## Films that contain nitrogen: electron affinity and minimum direct gap

The electron affinity and minimum direct gap below were calculated for 10 films that contain nitrogen with r2SCAN, using VASP 6.6.1. The structures used here were relaxed with PBEsol in advance.

\begin{tabular}{lrrrr}
\hline
crystal & crystal structure & film & electron affinity (eV) & minimum direct gap (eV) \\
\hline
Sc2Al5Ga3N10(11-20) & – & 8 Å, Sc at the surface & 1.76 & 2.735 \\
La2Si3N4O3(100) & P-42\_1m & 7.8 Å & 1.86 & 2.132 \\
Ba9Al2GaN9(0001) & – & 8 Å, Al at the surface & 2.02 & 1.027 \\
ScGaN2(11-20) & R3m & 9.9 Å & 2.33 & 2.139 \\
YScN2(110) & P4/mmm & 7.0 Å & 2.73 & 0.496 \\
Sc3AlN4(100) & I4/mmm & 6.6 Å & 2.74 & 0.993 \\
AlN(110) & rock salt & 22.9 Å & 3.11 & 1.627 \\
In2AsN(11-20) & R3m & 3.9 Å & 3.82 & 1.791 \\
B4PN3(11-20) & P3m1 & 4.0 Å & 4.69 & 0.581 \\
B2AsN(010) & C2/m & 6.6 Å & 4.78 & 0.469 \\
\hline
\end{tabular}

The electron affinity is largest for B2AsN(010), at 4.78 eV, and smallest for Sc2Al5Ga3N10(11-20), at 1.76 eV. As minimum direct gap rises, electron affinity mostly falls. Against this tendency, the minimum direct gap of In2AsN(11-20) exceeds that of YScN2(110) (1.791 eV against 0.496 eV), while its electron affinity is larger: 3.82 eV against 2.73 eV. For the 3 crystals that contain gallium, the mean electron affinity comes to 2.04 eV. The remaining crystals give 3.39 eV.